**A table of mean nearest-neighbour distance, density and formation energy for crystals that contain barium**

Take 14 crystals that contain barium. Their mean nearest-neighbour distance, density and formation energy were worked out with MACE-MPA-0 in MACE, and that is what the table shows. Keep in mind that the mean atomic mass is fixed by the formula and isn't calculated.

```
crystal               mean nearest-neighbour distance (Å)  density (g/cm³)  formation energy (eV/atom)  mean atomic mass (u)
Ba3SrSb2 (Immm)                                    3.5637             4.87                      -0.858                   124
Ba3Al3SiGe2 (R32)                                  2.8580             4.37                      -0.452                    74
BaSrGa8 (C2/m)                                     2.7906             5.76                      -0.444                    78
BaSrO2 (P-3m1)                                     2.6865             5.45                      -2.658                    64
BaLi9Co2 (P6/mmm)                                  2.6589             2.27                       0.253                    26
BaNi2SiGe (I4mm)                                   2.5366             5.79                      -0.482                    71
Ba2PbO4 (Pbam)                                     2.3695             6.98                      -2.065                    78
BaPbO3 (Imma)                                      2.3045             7.94                      -1.849                    79
Ba4Zr5PbO15 (Cmmm)                                 2.2952             6.30                      -3.214                    58
BaSrTaInO6 (I4/mmm)                                2.1873             7.03                      -2.757                    62
Ba2TiTaO6 (P4/mmm)                                 2.1858             7.21                      -3.153                    60
Ba4HfTi2SnO12 (Amm2)                               2.1540             6.69                      -3.079                    57
BaSrCu6O8 (Immm)                                   2.0432             5.15                      -1.237                    46
BaTi2PbO6 (Pmm2)                                   2.0302             6.33                      -2.851                    54
```

BaLi9Co2 comes out with the highest formation energy in the table, 0.253 eV/atom, while Ba4Zr5PbO15 has the lowest, -3.214 eV/atom. The mean nearest-neighbour distance and the formation energy go the same way on the whole, in that the larger the one, the higher the other, as a rule rather than without fail. The tendency does not hold for every pair. Ba3SrSb2 has the larger mean nearest-neighbour distance (3.5637 Å against 2.6589 Å for BaLi9Co2), yet its formation energy of -0.858 eV/atom is lower than that of BaLi9Co2, at 0.253 eV/atom. For BaSrO2 and BaLi9Co2 the mean nearest-neighbour distance barely differs (2.6865 Å, 2.6589 Å), whereas the formation energy clearly does (-2.658 eV/atom, 0.253 eV/atom). Averaged over the 9 crystals that contain oxygen, the formation energy is -2.540 eV/atom. For the remaining ones it is -0.397 eV/atom.